Crystals of three elements: mean nearest-neighbour distance, minimum optical phonon frequency, shear modulus and transverse speed of sound

Below are the mean nearest-neighbour distance, minimum optical phonon frequency, shear modulus and transverse speed of sound of 16 crystals of three elements, each obtained from a GFN1-xTB calculation in tblite.

\begin{tabular}{lrrrr}
\hline
crystal & mean nearest-neighbour distance (Å) & min. optical phonon at Γ (cm⁻¹) & shear modulus (GPa) & transverse speed of sound (km/s) \\
\hline
Si4SnC5 (R3m) & 1.93 & 87.5 & 121.5 & 5.425 \\
Al4AsP3 (R3m) & 2.39 & 55.5 & 35.5 & 3.646 \\
V5CN4 (I4/m) & 2.00 & 101.7 & 78.8 & 3.507 \\
Al5InP6 (P3m1) & 2.41 & 40.1 & 31.4 & 3.413 \\
Ga5InP6 (Cm) & 2.44 & 52.4 & 37.9 & 3.078 \\
Al3As2P (Imm2) & 2.38 & 67.6 & 31.7 & 3.074 \\
Al4As3P (Pm) & 2.39 & 46.5 & 30.5 & 2.951 \\
IrRu3O8 (C2/m) & 1.90 & 137.6 & 66.2 & 2.878 \\
Al3Ga4As7 (Cm) & 2.44 & 50.7 & 29.1 & 2.523 \\
Al3Ga4As7 (C2) & 2.44 & 61.4 & 29.0 & 2.520 \\
ZrWS4 (Pc) & 2.47 & 64.7 & 30.8 & 2.308 \\
In3AsP2 (P6\_3mc) & 2.59 & 23.2 & 21.4 & 2.084 \\
In7As2P5 (C2) & 2.59 & 49.3 & 21.0 & 2.074 \\
In5SbP4 (I-4) & 2.60 & 41.7 & 20.4 & 2.038 \\
In4As3P (Pmm2) & 2.61 & 12.6 & 15.2 & 1.684 \\
Cu3AuCl4 (I4/mmm) & 2.55 & 21.6 & 15.2 & 1.584 \\
\hline
\end{tabular}

- A higher transverse speed of sound mostly goes with a higher shear modulus in this table.
- Al5InP6 has a higher transverse speed of sound than IrRu3O8 (3.413 km/s against 2.878 km/s). Its shear modulus is nevertheless lower: 31.4 GPa against 66.2 GPa.
- Mean shear modulus: 27.2 GPa for the 9 crystals that contain phosphorus, 52.9 GPa for the rest.